The following table covers 12 crystals of four elements. Their effective hole mass and minimum direct gap are not measured values but results of PBEsol calculations that I carried out with CP2K. The geometry of each crystal comes from a prior relaxation with r2SCAN.

```json
[
  {"crystal": "LiRePb2O6", "structure": "Fm-3m", "hole mass (mₑ)": 0.42, "minimum direct gap (eV)": 1.5},
  {"crystal": "CaZnC2O6", "structure": "R-3", "hole mass (mₑ)": 2.17, "minimum direct gap (eV)": 4.9},
  {"crystal": "ZrSiGe2O6", "structure": "Amm2", "hole mass (mₑ)": 0.85, "minimum direct gap (eV)": 3.0},
  {"crystal": "ZnAl2SnN4", "structure": "Pm", "hole mass (mₑ)": 0.54, "minimum direct gap (eV)": 0.9},
  {"crystal": "HfTiPb3O7", "structure": "I4mm", "hole mass (mₑ)": 0.58, "minimum direct gap (eV)": 1.6},
  {"crystal": "Sr3ZrHfO7", "structure": "I4mm", "hole mass (mₑ)": 1.31, "minimum direct gap (eV)": 3.5},
  {"crystal": "MgPb2TeO6", "structure": "Fm-3m", "hole mass (mₑ)": 0.62, "minimum direct gap (eV)": 2.5},
  {"crystal": "HfTiPb2O6", "structure": "Fm-3m", "hole mass (mₑ)": 0.42, "minimum direct gap (eV)": 2.4},
  {"crystal": "ZrAl2PbO6", "structure": "R32", "hole mass (mₑ)": 1.16, "minimum direct gap (eV)": 2.7},
  {"crystal": "SrGaBO4", "structure": "Pnma", "hole mass (mₑ)": 1.92, "minimum direct gap (eV)": 3.7},
  {"crystal": "TiSnPb2O6", "structure": "Fm-3m", "hole mass (mₑ)": 0.51, "minimum direct gap (eV)": 2.5},
  {"crystal": "ZrHfTi2O8", "structure": "Cm", "hole mass (mₑ)": 1.71, "minimum direct gap (eV)": 3.0}
]
```

Crystals that contain lead, of which there are 6, average 0.62 mₑ in effective hole mass, while the others average 1.42 mₑ. Where one crystal has a larger minimum direct gap than another, its effective hole mass is in most cases larger too. HfTiPb2O6 does not fit this tendency: its minimum direct gap is larger than that of ZnAl2SnN4 (2.4 eV against 0.9 eV), yet its effective hole mass is smaller (0.42 mₑ against 0.54 mₑ).